Computed minimum direct gap and effective electron mass of selected crystals of three elements

This table collects calculated minimum direct gap and effective electron mass for 10 crystals of three elements. The calculations were carried out in GPAW with LDA. The geometries come from an earlier relaxation with PBE+D3(BJ). The mean atomic mass in the table is not a calculated result, as it follows directly from the chemical formula.

| crystal | mean atomic mass (u) | minimum direct gap (eV) | electron mass (mₑ) |
|---|---|---|---|
| Zn2PI (R3m) | 72 | 0.671 | 0.1 |
| MgHgI4 (P2_1/m) | 122 | 1.430 | 0.3 |
| InAuBr4 (C2/m) | 105 | 0.373 | 0.3 |
| SnPb3I8 (P2/m) | 146 | 1.837 | 0.3 |
| MgZnBr4 (P2/m) | 68 | 3.125 | 0.3 |
| MgSn3O4 (P4mm) | 56 | 1.803 | 0.4 |
| ScAlO3 (P3m1) | 24 | 3.536 | 0.5 |
| MgZnI4 (P2/m) | 100 | 2.230 | 0.5 |
| CaZnCl4 (P2/m) | 41 | 3.519 | 0.6 |
| ZnCdCl4 (P2/m) | 53 | 3.422 | 0.7 |

There is a general tendency for the minimum direct gap to be larger where the effective electron mass is larger. One exception concerns MgSn3O4 and MgZnBr4. The effective electron mass is larger for MgSn3O4 (0.4 mₑ) than for MgZnBr4 (0.3 mₑ), while the minimum direct gap of MgSn3O4, at 1.803 eV, is smaller than that of MgZnBr4, at 3.125 eV. A further exception is found with ZnCdCl4 and ScAlO3. Here ZnCdCl4 has the larger effective electron mass (0.7 mₑ against 0.5 mₑ), yet its minimum direct gap is smaller than that of ScAlO3 (3.422 eV against 3.536 eV).